Table of formation energy, Young's modulus and minimum optical phonon frequency for crystals of space group Cm

The formation energy, Young's modulus and minimum optical phonon frequency of 15 crystals of space group Cm were calculated with PET-MAD-S 1.6, using UPET, and are collected in the table. Unlike the other columns, the mean atomic mass comes directly from the formula.

| crystal | mean atomic mass (u) | formation energy (eV/atom) | Young's modulus (GPa) | min. optical phonon at Γ (cm⁻¹) |
|---|---|---|---|---|
| Si9Ge | 33 | 0.000 | 134.6 | 110 |
| Ga5BP6 | 45 | -0.436 | 148.6 | 91 |
| Si7Ge3Sn2 | 54 | 0.109 | 107.3 | 44 |
| Al6GaSbAs6 | 57 | -0.525 | 94.7 | 60 |
| Zr4HfC2N3 | 61 | -1.677 | 376.6 | 123 |
| AlInBAs3 | 63 | -0.201 | 116.0 | 77 |
| Al2Ga5InAs8 | 70 | -0.457 | 95.2 | 46 |
| Zr2Hf2SeS7 | 70 | -1.796 | 71.6 | 56 |
| TiW2MoSi5 | 72 | -0.313 | 312.0 | 132 |
| W3MoSi7Ge | 76 | -0.291 | 396.7 | 107 |
| Zr2Ta4WC7 | 84 | -0.717 | 378.8 | 58 |
| CuAgSnSe3 | 88 | -0.313 | 44.3 | 32 |
| Zn5Te4Se | 92 | -0.641 | 65.0 | 53 |
| Si5Pb3 | 95 | 0.320 | 42.6 | 36 |
| Hg4TeSe3 | 146 | -0.236 | 27.9 | 11 |

The Young's modulus ranges from 27.9 GPa for Hg4TeSe3 to 396.7 GPa for W3MoSi7Ge. On the whole, the minimum optical phonon frequency is higher where the Young's modulus is higher. Zr2Ta4WC7 and Si9Ge go against this: Zr2Ta4WC7 has the higher Young's modulus (378.8 GPa against 134.6 GPa), yet its minimum optical phonon frequency is lower (58 cm⁻¹ against 110 cm⁻¹). The 3 crystals that contain tungsten have a mean Young's modulus of 362.5 GPa. The others average 110.4 GPa. Zr4HfC2N3 (376.6 GPa) and Zr2Ta4WC7 (378.8 GPa) are close in Young's modulus. Their minimum optical phonon frequencies, 123 cm⁻¹ and 58 cm⁻¹, are not. Calculations of this kind do not show whether all of these crystals can be made, and some exist only on paper.